**Computed shear modulus and linear thermal expansion coefficient at 300 K for crystals of space group Pnma**

For 19 crystals of space group Pnma, the table gives the shear modulus and linear thermal expansion coefficient at 300 K obtained from PET-OMAD-S calculations in UPET.

```
crystal  shear modulus (GPa)  linear thermal expansion at 300 K (×10⁻⁶/K)
PbCl2                    9.4                                           24
Mg2Ge                   21.6                                           23
Ca2Si                   23.1                                           20
SrH2                    24.7                                           18
BaH2                    15.0                                           18
LaGe                    26.6                                           16
Sr2Si                   21.4                                           16
CaH2                    31.9                                           16
TlAgTe                  10.0                                           16
TiCu                    46.6                                           13
ScPdSi                  64.4                                           11
LuPtSi                  54.7                                           10
TiPdSi                  83.8                                            9
NiB                    110.8                                            9
ZrSi                    90.1                                            9
HfPtSi                  93.2                                            9
ZrMoSi                 106.5                                            7
CoB                    162.9                                            6
MoP                    118.1                                            6
```

Crystals with a larger linear thermal expansion coefficient at 300 K mostly have a lower shear modulus. The tendency does not hold for Ca2Si and TlAgTe. Of the two, Ca2Si has the larger linear thermal expansion coefficient at 300 K (20 ×10⁻⁶/K against 16 ×10⁻⁶/K), while its shear modulus is higher: 23.1 GPa against 10.0 GPa.